The table below lists the electron affinity, minimum direct gap and ionisation energy of 17 films with (100) faces, all calculated with r2SCAN in VASP.

| crystal | crystal structure | film | electron affinity (eV) | minimum direct gap (eV) | ionisation energy (eV) |
|---|---|---|---|---|---|
| MgSb2O6(100) | P4_2/mnm | 7.0 Å | 6.22 | 2.34 | 8.558 |
| GaInAg2Se4(100) | I-4 | 12.0 Å | 5.14 | 0.89 | 5.886 |
| CsAuBr3(100) | I4/mmm | 7.6 Å | 5.05 | 1.64 | 6.674 |
| Al2Ga3As5(100) | I-4m2 | 6.0 Å | 4.85 | 0.96 | 5.398 |
| CdAg2SiTe4(100) | I-42m | 9.4 Å | 4.71 | 0.78 | 5.389 |
| Cd2Sn3O8(100) | C2/m | 10.6 Å | 4.30 | 2.24 | 6.548 |
| AlGa4P5(100) | Imm2 | 7.8 Å | 4.11 | 1.59 | 5.700 |
| NbVBi2O8(100) | I-4m2 | 7.4 Å | 4.07 | 3.43 | 7.500 |
| AlIn2Sb3(100) | I-4m2 | 4.6 Å | 3.75 | 1.33 | 5.075 |
| Ge2Sn(100) | C2/m | 6.3 Å, H-capped | 3.74 | 1.07 | 4.777 |
| Ca3H2I4(100) | I4/mmm | 4.5 Å | 3.34 | 3.23 | 6.511 |
| Sc3Al2N5(100) | C2/m | 13.2 Å | 2.90 | 1.22 | 4.105 |
| Ca4Bi2O(100) | I4/mmm | 4.7 Å | 2.48 | 0.87 | 3.349 |
| SrCl2(100) | Pnnm | 16.5 Å | 2.11 | 5.73 | 7.800 |
| Li2MgZrO4(100) | I-4m2 | 6.3 Å | 1.91 | 3.42 | 5.322 |
| SrHBr(100) | P4/nmm | 8.4 Å | 1.19 | 4.45 | 5.642 |
| KHF2(100) | I4/mcm | 5.5 Å | 0.96 | 7.93 | 8.893 |

There is a general tendency for a larger minimum direct gap to come with a higher ionisation energy, with some exceptions. Not every crystal fits, though. GaInAg2Se4(100) has an ionisation energy of 5.886 eV against 5.322 eV for Li2MgZrO4(100), but its minimum direct gap, at 0.89 eV, is smaller than the 3.42 eV of Li2MgZrO4(100). The same happens with CsAuBr3(100) and SrHBr(100). Although CsAuBr3(100) has the higher ionisation energy of the two (6.674 eV versus 5.642 eV), its minimum direct gap is smaller, with 1.64 eV for CsAuBr3(100) against 4.45 eV for SrHBr(100).